Here we have 11 crystals of space group R-3m. For each one, the elastic constant C13, maximum zone-centre phonon frequency without LO shift, elastic constant C11 and elastic constant C44 were calculated with PBEsol in the unnamed code.

```json
[
  {"crystal": "Zr3NbC2N2", "C13 (GPa)": 172, "max. phonon at Γ, no LO shift (cm⁻¹)": 643.5, "C11 (GPa)": 507.70, "C44 (GPa)": 208},
  {"crystal": "ScZrN2", "C13 (GPa)": 133, "max. phonon at Γ, no LO shift (cm⁻¹)": 582.5, "C11 (GPa)": 471.16, "C44 (GPa)": 183},
  {"crystal": "TiTaSi2", "C13 (GPa)": 132, "max. phonon at Γ, no LO shift (cm⁻¹)": 396.4, "C11 (GPa)": 211.38, "C44 (GPa)": 106},
  {"crystal": "Ti3N2", "C13 (GPa)": 128, "max. phonon at Γ, no LO shift (cm⁻¹)": 562.2, "C11 (GPa)": 414.71, "C44 (GPa)": 63},
  {"crystal": "Ta6Al7", "C13 (GPa)": 93, "max. phonon at Γ, no LO shift (cm⁻¹)": 531.1, "C11 (GPa)": 315.20, "C44 (GPa)": 85},
  {"crystal": "MgGa3Ni4", "C13 (GPa)": 88, "max. phonon at Γ, no LO shift (cm⁻¹)": 324.6, "C11 (GPa)": 259.02, "C44 (GPa)": 43},
  {"crystal": "Sc2Ni3S2", "C13 (GPa)": 76, "max. phonon at Γ, no LO shift (cm⁻¹)": 403.5, "C11 (GPa)": 175.35, "C44 (GPa)": 67},
  {"crystal": "Sc2TeSe", "C13 (GPa)": 59, "max. phonon at Γ, no LO shift (cm⁻¹)": 257.0, "C11 (GPa)": 124.16, "C44 (GPa)": 61},
  {"crystal": "InCu3O2", "C13 (GPa)": 51, "max. phonon at Γ, no LO shift (cm⁻¹)": 609.7, "C11 (GPa)": 76.61, "C44 (GPa)": 5},
  {"crystal": "Ge8Te4SeS3", "C13 (GPa)": 42, "max. phonon at Γ, no LO shift (cm⁻¹)": 183.7, "C11 (GPa)": 119.61, "C44 (GPa)": 66},
  {"crystal": "K4PBr", "C13 (GPa)": 6, "max. phonon at Γ, no LO shift (cm⁻¹)": 217.4, "C11 (GPa)": 23.06, "C44 (GPa)": 6}
]
```

- Zr3NbC2N2 has the highest maximum zone-centre phonon frequency without LO shift here, 643.5 cm⁻¹. Ge8Te4SeS3 has the lowest, 183.7 cm⁻¹.
- Put the maximum zone-centre phonon frequency without LO shift next to the elastic constant C13. Where the maximum zone-centre phonon frequency without LO shift is higher, the elastic constant C13 is mostly higher as well.
- InCu3O2 and TiTaSi2 break the pattern. The maximum zone-centre phonon frequency without LO shift of InCu3O2 is higher: 609.7 cm⁻¹ against 396.4 cm⁻¹. But its elastic constant C13 is lower: 51 GPa against 132 GPa.
- Now split the table. 3 crystals contain nitrogen. Their mean maximum zone-centre phonon frequency without LO shift is 596.1 cm⁻¹. The others average 365.4 cm⁻¹.